**Band gap and ionisation energy in a set of films with (10-10) faces**

For 11 films with (10-10) faces, the band gap and ionisation energy were obtained from PBEsol calculations carried out with VASP 6.6.1, and the results are collected in the following table.

| crystal | crystal structure | film | band gap (eV) | ionisation energy (eV) |
|---|---|---|---|---|
| ScNbC2(10-10) | R-3m | 3.7 Å | 0.148 | 3.6 |
| SiGe(10-10) | wurtzite | 10.2 Å, H-capped | 0.748 | 4.4 |
| ScGaO3(10-10) | P6_3/mmc | 11.4 Å | 1.371 | 4.9 |
| HgTe(10-10) | wurtzite | 4.0 Å | 0.967 | 5.0 |
| Ga2SbAs(10-10) | – | 8 Å, As at the surface | 0.659 | 5.1 |
| AlIn5N6(10-10) | P31m | 10.4 Å | 0.616 | 5.4 |
| MgO(10-10) | wurtzite | 11.4 Å | 2.865 | 5.5 |
| ZnSe(10-10) | wurtzite | 3.4 Å | 2.284 | 5.7 |
| AlInO3(10-10) | P6_3/mmc | 8.5 Å | 1.372 | 5.8 |
| ScGa2InO6(10-10) | P-3m1 | 11.5 Å | 1.866 | 6.4 |
| BeO(10-10) | wurtzite | 7.0 Å | 5.666 | 7.1 |

A larger band gap is usually accompanied by a higher ionisation energy in this table. An exception is ScGaO3(10-10) compared with AlIn5N6(10-10). Its band gap is larger: 1.371 eV versus 0.616 eV. Its ionisation energy is lower: 4.9 eV versus 5.4 eV.

The same irregularity appears in the comparison of MgO(10-10) with AlInO3(10-10), where MgO(10-10) combines the larger band gap (2.865 eV, against 1.372 eV) with an ionisation energy that is lower (5.5 eV, against 5.8 eV). The 5 crystals that contain oxygen have a mean band gap of 2.628 eV, compared with 0.904 eV for the others. At the upper end of the range of band gaps stands BeO(10-10) with 5.666 eV, and at the lower end ScNbC2(10-10) with 0.148 eV.